## Computed values for films with (100) faces: work function and density of states near the Fermi level

Each row of the table is one of 9 films with (100) faces. The work function and density of states near the Fermi level are given for each. The calculations used PBE and were run in SIESTA 5.4.2. A note on structures. These were relaxed with PBEsol before the calculations here.

```
crystal        crystal structure                    film  work function (eV)  DOS within 0.2 eV of the Fermi level (states/eV per atom)
Ni3PdPt(100)                   –  7 Å, Pt at the surface                 5.1                                                      1.690
CoGe(100)                   C2/m                   5.7 Å                 4.2                                                      0.834
V2Ga5(100)                P4/mbm                   8.9 Å                 4.0                                                      0.820
IrO2(100)                 rutile                   6.7 Å                 6.2                                                      0.755
CaRuO3(100)                 Pnma                   5.5 Å                 4.4                                                      0.669
PtBi2(100)                I4/mmm                   5.1 Å                 3.8                                                      0.513
AuRhPb4(100)                I422                  13.9 Å                 3.5                                                      0.506
PdPtSiGe(100)             Pmn2_1                   7.1 Å                 4.5                                                      0.388
InAu3(100)                  Pmmn                   4.7 Å                 4.6                                                      0.357
```

Which crystal has the largest work function? It is IrO2(100), at 6.2 eV. The smallest belongs to AuRhPb4(100), at 3.5 eV. Look at the density of states near the Fermi level and work function columns side by side. No clear trend appears in this set.